**Maximum shift of a host atom and maximum gap near the Fermi level: calculated values for point defects in crystals that contain oxygen**

The 13 point defects in crystals that contain oxygen in this table are compared by maximum shift of a host atom and maximum gap near the Fermi level. The calculations used r2SCAN and were run in VASP.

```
crystal       crystal structure                                               defect  max. shift of a host atom (Å)  max. gap near the Fermi level (eV)
Ba2ZnMoO6                 Fm-3m                         Zn vacancy, cell of 39 atoms                           0.06                                 2.5
La2LuY3O9                  P3m1            O vacancy (site 6 of 9), cell of 44 atoms                           0.07                                 3.0
NbAlO4                    I-4m2                  Nb-on-Al antisite, cell of 30 atoms                           0.11                                 2.6
CO2                    P4_12_12                          C vacancy, cell of 23 atoms                           0.14                                 6.1
MgZn2O3                   P-3m1                         Mg vacancy, cell of 23 atoms                           0.15                                 2.3
ZnSb2O4                P4_2/mbc  O vacancy (next to 2 Sb and 1 Zn), cell of 27 atoms                           0.22                                 1.4
LaYAl2O6                   Imm2                         Al vacancy, cell of 39 atoms                           0.23                                 4.3
KCaCO3F                   P-6m2                         Ca vacancy, cell of 27 atoms                           0.29                                 5.6
AlGa2InO6                    R3                         In vacancy, cell of 39 atoms                           0.35                                 2.5
SiGeO4                   C222_1                         Si vacancy, cell of 23 atoms                           0.61                                 2.2
YAuO2                  P6_3/mmc                          O vacancy, cell of 31 atoms                           0.78                                 2.9
Si3GeO8                      C2                    Cu interstitial, cell of 25 atoms                           0.87                                 1.9
MgAl2Ga2CdO8               Imm2                    Li interstitial, cell of 29 atoms                           1.27                                 3.3
```

No crystal in the table exceeds the maximum shift of a host atom of the Li interstitial in MgAl2Ga2CdO8, which is 1.27 Å, and none falls below that of the Zn vacancy in Ba2ZnMoO6, which is 0.06 Å. Sorted by maximum shift of a host atom, the crystals show no systematic order in maximum gap near the Fermi level. Of the crystals in the table, 3 contain zinc. Their mean maximum shift of a host atom is 0.14 Å, against 0.47 Å for the remaining crystals.